Maximum shift of a host atom and maximum gap near the Fermi level of point defects in crystals that contain selenium

Unnamed-code calculations with PBEsol give the maximum shift of a host atom and maximum gap near the Fermi level of the 11 point defects in crystals that contain selenium listed here.

| crystal | crystal structure | defect | max. shift of a host atom (Å) | max. gap near the Fermi level (eV) |
|---|---|---|---|---|
| In2Cu2SeS3 | C2 | S vacancy (site 1 of 2), cell of 31 atoms | 0.64 | 0.4 |
| Cd2TeSe | Cm | O interstitial, cell of 25 atoms | 0.84 | 0.4 |
| MgZn5Te3Se3 | P3m1 | Mg-on-Te antisite (next to 3 Mg and 1 Zn), cell of 36 atoms | 0.34 | 0.5 |
| AlGaCu2Se4 | I-4 | Cu vacancy (site 2 of 2), cell of 39 atoms | 0.13 | 0.7 |
| Zn2CdSe3 | P6_3mc | Zn vacancy (site 2 of 2), cell of 47 atoms | 0.22 | 0.8 |
| Zn4TeSe2S | I-42m | Ar interstitial, cell of 33 atoms | 1.29 | 0.9 |
| Ga2Se2S | Imm2 | Ga vacancy, cell of 44 atoms | 1.45 | 0.9 |
| ZnCd2TeSe2 | Cm | Se vacancy (next to 2 Cd and 2 Zn), cell of 35 atoms | 0.79 | 1.0 |
| Cd4SeS3 | P3m1 | Se vacancy, cell of 31 atoms | 0.59 | 1.1 |
| ZnSe | R3m | Se vacancy (site 4 of 4), cell of 31 atoms | 0.82 | 1.5 |
| SiSnSe2S2 | C2 | Si-on-Sn antisite, +3% biaxial strain in the (001) plane, cell of 30 atoms | 0.29 | 1.7 |

The maximum shift of a host atom ranges from 0.13 Å for the Cu vacancy in AlGaCu2Se4 to 1.45 Å for the Ga vacancy in Ga2Se2S. Here the maximum shift of a host atom does not follow the maximum gap near the Fermi level in any evident way.